## Maximum atomic spin moment, ionisation energy and electron affinity for a set of films that contain oxygen

The following table gathers calculated maximum atomic spin moment, ionisation energy and electron affinity for 10 films that contain oxygen. The calculations were performed in CP2K 2026.2 at the PBE level.

```
crystal           crystal structure                     film  max. spin moment of an atom (μB)  ionisation energy (eV)  electron affinity (eV)
MnO2(001)                      Pnma                    4.6 Å                               3.0                   6.719                     6.0
LiNiO2(100)                    C2/m                    4.8 Å                               0.6                   6.664                     6.4
CrO2(001)                         –    7 Å, O at the surface                               3.0                   6.540                     6.4
NbCrO4(110)                  I4_1md                    9.4 Å                               2.9                   6.216                     5.3
NbMnO4(100)                   I-4m2                    7.9 Å                               3.9                   5.875                     5.8
TiNiO3(10-11)                   R-3                    8.4 Å                               1.6                   5.857                     5.3
Zn2NiO3(110)                      –  10 Å, Ni at the surface                               1.5                   5.217                     4.9
La2AlFeO6(11-20)                R-3                   11.1 Å                               4.1                   5.000                     4.4
MnZnSO(11-20)                  P3m1                    5.5 Å                               4.8                   4.720                     3.9
Li2CuO2(010)                   Immm                    5.6 Å                               0.6                   4.070                     2.7
```

The maximum atomic spin moment does not appear to follow the electron affinity in any consistent way here. A mean maximum atomic spin moment of 1.2 μB is found for the 3 crystals that contain nickel, and one of 3.2 μB for the remaining crystals.